This screening covered 12 crystals of three elements. Their formation energy, mean nearest-neighbour distance and density were computed with revPBE in SIESTA and are collected in the table.

\begin{tabular}{lrrrr}
\hline
crystal & structure & formation energy (eV/atom) & mean nearest-neighbour distance (Å) & density (g/cm³) \\
\hline
ZnCuO2 & F-43m & -0.9140 & 1.9917 & 5.416 \\
Ni3PdGe4 & Pm & -0.2523 & 2.4185 & 8.005 \\
HfSiGe & F222 & -0.4261 & 2.7049 & 8.852 \\
ScGaN2 & P3m1 & -1.0955 & 2.0250 & 4.385 \\
TiGeO4 & F-43m & -2.1275 & 1.7825 & 2.152 \\
Mg3CdO4 & Pm-3m & -2.2118 & 2.2427 & 4.588 \\
MgTi2O4 & Cmcm & -2.7372 & 2.0532 & 4.277 \\
ScVMo2 & P2/m & 0.1281 & 2.7013 & 7.211 \\
HfAl2Co3 & P6/mmm & -0.3381 & 2.4724 & 8.131 \\
Zr5HfN8 & R-3m & -1.6573 & 2.1462 & 6.397 \\
VInO4 & Cmcm & -2.0541 & 1.8058 & 4.391 \\
FeNiO2 & C2/m & -0.7618 & 2.1049 & 6.171 \\
\hline
\end{tabular}

There is a general trend for the density and the mean nearest-neighbour distance to rise together, although it does not hold for every crystal. The trend has exceptions. ZnCuO2 has a higher density than MgTi2O4 (5.416 g/cm³ against 4.277 g/cm³), yet its mean nearest-neighbour distance, 1.9917 Å, is smaller than that of MgTi2O4, 2.0532 Å. Of all the crystals in the table, HfSiGe has the largest mean nearest-neighbour distance (2.7049 Å) and TiGeO4 has the smallest mean nearest-neighbour distance (1.7825 Å).